# Band gaps of selected crystals of space group P4/mmm that contain oxygen

For 8 crystals of space group P4/mmm that contain oxygen I calculated band gaps with HSEsol. The runs were done in VASP 6.6.1, and the results are in the table. All calculations use structures relaxed previously with LDA. Unlike the other columns, mean atomic mass follows from the formula and was not calculated.

| crystal | mean atomic mass (u) | band gap (eV) |
|---|---|---|
| Ca2TiSnO6 | 34 | 3.33 |
| Sr2TiSnO6 | 44 | 3.42 |
| Ba2TiSnO6 | 54 | 3.27 |
| Sr2HfSnO6 | 57 | 5.57 |
| Ba2ScTaO6 | 60 | 2.23 |
| Ba2ZrHfO6 | 64 | 4.86 |
| Ba2HfPbO6 | 76 | 3.34 |
| Ba2TaBiO6 | 76 | 0.00 |

The largest band gap in the table belongs to Sr2HfSnO6 (5.57 eV), the smallest to Ba2TaBiO6 (0.00 eV). There is no discernible trend of band gap with mean atomic mass among these entries.

Not all of these crystals are necessarily makeable. The calculations don't address that, and some exist only on paper.